Results for films with (110) faces: electron affinity, band gap and ionisation energy

Below are calculated values for 6 films with (110) faces. The table gives the electron affinity, band gap and ionisation energy, computed with LDA in SIESTA. The structures used here were relaxed with HSE06 before these calculations were made.

```
crystal        crystal structure    film  electron affinity (eV)  band gap (eV)  ionisation energy (eV)
Cs4TlCl5(110)                 I4  22.7 Å                    1.00            4.0                   5.001
HfO2(110)                 Pca2_1   7.2 Å                    2.11            3.9                   6.013
ScTaO4(110)                 P2/c   7.3 Å                    3.45            3.5                   6.909
TaNO(110)                 P2_1/c   7.0 Å                    3.87            1.7                   5.567
GaAlAs2(110)               I-42d  14.0 Å                    4.38            0.8                   5.202
CdSn4Se5(110)               I4/m  13.2 Å                    4.00            0.5                   4.472
```

In general, a larger electron affinity goes with a smaller band gap. GaAlAs2(110) and CdSn4Se5(110) break the tendency. With 4.38 eV, GaAlAs2(110) has a larger electron affinity than CdSn4Se5(110), which has 4.00 eV. Yet the band gap of GaAlAs2(110), 0.8 eV, is larger than that of CdSn4Se5(110), 0.5 eV. The largest band gap belongs to Cs4TlCl5(110), at 4.0 eV. The smallest belongs to CdSn4Se5(110), at 0.5 eV.